What follows is a table of density of states near the Fermi level and Fermi velocity for 11 crystals that contain antimony, computed with PBE in Elk. The crystal structures had been relaxed with PBEsol before these calculations. Mean atomic masses are taken from the formulas rather than calculated.

```
crystal     structure  DOS within 0.2 eV of the Fermi level (states/eV per atom)  mean atomic mass (u)  mean Fermi velocity (×10⁵ m/s)
GaSb        CsCl type                                                       0.53                  95.7                           12.68
Ag3Sb      Cu3Au type                                                       0.27                 111.3                           11.13
InSb           P4/mmm                                                       0.52                 118.3                           11.03
Ag3Sb            Pmm2                                                       0.28                 111.3                            9.23
GaBSbAs          P3m1                                                       0.41                  69.3                            8.31
Mg2Sb    antifluorite                                                       0.66                  56.8                            7.67
AlSb         P6_3/mmc                                                       0.60                  74.4                            5.57
LiSbS2           Pmmm                                                       0.37                  48.2                            5.09
CrSb        NiAs type                                                       0.58                  86.9                            4.54
Ni3Sb      Cu3Au type                                                       0.88                  74.5                            2.65
TiSb        NiAs type                                                       0.90                  84.8                            2.52
```

There is a tendency for density of states near the Fermi level and Fermi velocity to move in opposite directions: where the density of states near the Fermi level is higher, the Fermi velocity is usually lower. Against the tendency, GaSb and Ag3Sb (Pmm2) stand the other way round in Fermi velocity: GaSb has the higher density of states near the Fermi level (0.53 states/eV per atom vs. 0.28 states/eV per atom), but a Fermi velocity of 12.68 ×10⁵ m/s, which is higher than 9.23 ×10⁵ m/s. The same thing happens with InSb and LiSbS2. Although InSb has a higher density of states near the Fermi level (0.52 states/eV per atom vs. 0.37 states/eV per atom), its Fermi velocity is higher, with 11.03 ×10⁵ m/s for InSb against 5.09 ×10⁵ m/s for LiSbS2. The highest Fermi velocity in the table belongs to GaSb at 12.68 ×10⁵ m/s, and the lowest to TiSb at 2.52 ×10⁵ m/s.